### The maximum gap near the Fermi level, change in volume per atom and distance to the site's neighbours of point defects in crystals that contain sulfur

Here are 13 point defects in crystals that contain sulfur with their maximum gap near the Fermi level, change in volume per atom and distance to the site's neighbours. None of these numbers were measured. They come from LDA calculations run in CP2K.

| crystal | crystal structure | defect | max. gap near the Fermi level (eV) | change in volume (%) | mean distance to neighbours (Å) |
|---|---|---|---|---|---|
| Sb2TeSeS | R3m | Br-doped, −1.5% biaxial strain in the (0001) plane, cell of 35 atoms | 0.4 | 1.0 | 3.0524 |
| ZnCu2GeS4 | Pmn2_1 | Ga-doped, cell of 32 atoms | 0.7 | 0.1 | 2.2644 |
| GaS | P6_3/mmc | Ge-doped, −2.25% biaxial strain in the (0001) plane, cell of 32 atoms | 0.7 | -0.2 | 2.3876 |
| SbSBr | Pnma | Cl-doped, cell of 24 atoms | 1.5 | -0.6 | 2.8037 |
| SnS2 | CdI2 type | P-doped, cell of 27 atoms | 0.5 | -2.5 | 2.5662 |
| MoSeS | R3m | 25% Cl | 0.5 | -2.0 | 2.4715 |
| Pb4SeS3 | Cmmm | 12.5% Al, +1.5% biaxial strain in the (001) plane | 0.2 | -1.3 | 2.7489 |
| Cd2HgS3 | Imm2 | Al-doped, −0.75% biaxial strain in the (001) plane, cell of 30 atoms | 0.4 | -0.6 | 2.2737 |
| Zn2GaCuS4 | I-42m | 25% Br | 0.4 | 10.3 | 2.6064 |
| MoTeS | Cm | Sc-doped, cell of 27 atoms | 0.6 | 1.0 | 2.7361 |
| BiSBr | Pnma | Cl-doped, cell of 24 atoms | 1.7 | -0.7 | 2.9000 |
| ZrSnSe3S | P3m1 | Br-doped, cell of 24 atoms | 0.2 | 0.9 | 2.7900 |
| Mg3Zn5S8 | Pm | Al-doped, cell of 32 atoms | 2.1 | 1.1 | 2.2966 |

The distance to the site's neighbours and the maximum gap near the Fermi level vary here without a clear connection. Group the crystals by whether they contain selenium. The 4 that do have a mean maximum gap near the Fermi level of 0.3 eV. The others have 1.0 eV. Cl-doped SbSBr and Br-doped ZrSnSe3S have nearly the same distance to the site's neighbours, 2.8037 Å and 2.7900 Å. Their maximum gap near the Fermi level differs clearly, though: 1.5 eV against 0.2 eV.